The mean nearest-neighbour distance and minimum direct gap of crystals that contain selenium

Calculations with PBE+D3(BJ) in ABINIT give the mean nearest-neighbour distance and minimum direct gap of 10 crystals that contain selenium, collected in the table.

| crystal | structure | mean nearest-neighbour distance (Å) | minimum direct gap (eV) |
|---|---|---|---|
| SnSeS | Cc | 2.47 | 1.121 |
| CdSe | P3_221 | 2.63 | 0.670 |
| SnSeS | I2_12_12_1 | 2.47 | 1.272 |
| Al2Ga2Se3S | P3m1 | 2.42 | 1.595 |
| GeSe2 | Ibam | 2.39 | 0.826 |
| SnSe2 | Ibam | 2.58 | 1.332 |
| Bi2Se3 | R-3m | 2.90 | 0.158 |
| SiSe2 | Ibam | 2.29 | 1.737 |
| HgSe | P3_221 | 2.56 | 0.667 |
| ZnSe | P6_222 | 2.48 | 0.739 |

At the extremes of mean nearest-neighbour distance lie Bi2Se3, with 2.90 Å, and SiSe2, with 2.29 Å. A larger minimum direct gap mostly goes with a smaller mean nearest-neighbour distance. The trend does not hold for SnSe2 and GeSe2. Although the minimum direct gap of SnSe2 is larger (1.332 eV versus 0.826 eV), its mean nearest-neighbour distance, 2.58 Å, is larger than that of GeSe2, 2.39 Å.